## Minimum direct gaps of crystals that contain phosphorus

We calculated the minimum direct gaps of 6 crystals that contain phosphorus with B3LYP, using the unnamed plane-wave code. The results are given in the table. Before these calculations, the structures were relaxed with PBE. The mean atomic mass is not a calculated result. It follows from the formula.

| crystal | mean atomic mass (u) | minimum direct gap (eV) |
|---|---|---|
| Al5AsP4 (R3m) | 33.37 | 3.575 |
| Al2AsP (P-4m2) | 39.96 | 2.828 |
| Ga5AsP4 (R3m) | 54.74 | 2.208 |
| CoP2 (P2_1/c) | 40.29 | 1.425 |
| In5AsP4 (R3m) | 77.29 | 1.008 |
| Al3In3Sb2AsP3 (P31m) | 69.73 | 0.841 |

The minimum direct gap ranges from 0.841 eV for Al3In3Sb2AsP3 to 3.575 eV for Al5AsP4. In general, a larger minimum direct gap goes with a lower mean atomic mass, with some exceptions. Compare Ga5AsP4 and CoP2. The minimum direct gap is 2.208 eV for Ga5AsP4 and 1.425 eV for CoP2. The mean atomic mass of Ga5AsP4, 54.74 u, is nevertheless higher than that of CoP2, 40.29 u. The series Al5AsP4 3.575 eV, Ga5AsP4 2.208 eV, In5AsP4 1.008 eV shows a minimum direct gap that falls with each step down the group.